We calculated the band gaps of 7 crystals of space group P2_1/c with B3LYP, using VASP, and collect the values below. Before these calculations, all structures were relaxed with a different method, PBEsol. The mean atomic mass column is computed from the chemical formula alone.

| crystal | band gap (eV) | mean atomic mass (u) |
|---|---|---|
| BiAsO4 | 5.10 | 58.0 |
| BiPO4 | 5.72 | 50.7 |
| ZrTiO4 | 3.99 | 33.8 |
| SnSe2O6 | 5.11 | 41.4 |
| BiSbO4 | 3.15 | 65.8 |
| WO3 | 3.22 | 58.0 |
| LaCuS2 | 2.70 | 66.6 |

The band gap spans from 2.70 eV for LaCuS2 to 5.72 eV for BiPO4. The table shows a tendency for the mean atomic mass to drop as the band gap rises. Compare BiPO4 and ZrTiO4: the band gap is 5.72 eV for BiPO4 and 3.99 eV for ZrTiO4, while the mean atomic mass is 50.7 u and 33.8 u. Against the tendency, the mean atomic mass of BiPO4 is higher. Each step in BiPO4 5.72 eV, BiAsO4 5.10 eV, BiSbO4 3.15 eV takes one element one period further down its group, and each step lowers the band gap. A similar band gap does not guarantee a similar mean atomic mass. BiAsO4 and SnSe2O6 have band gaps of 5.10 eV and 5.11 eV but mean atomic masses of 58.0 u and 41.4 u.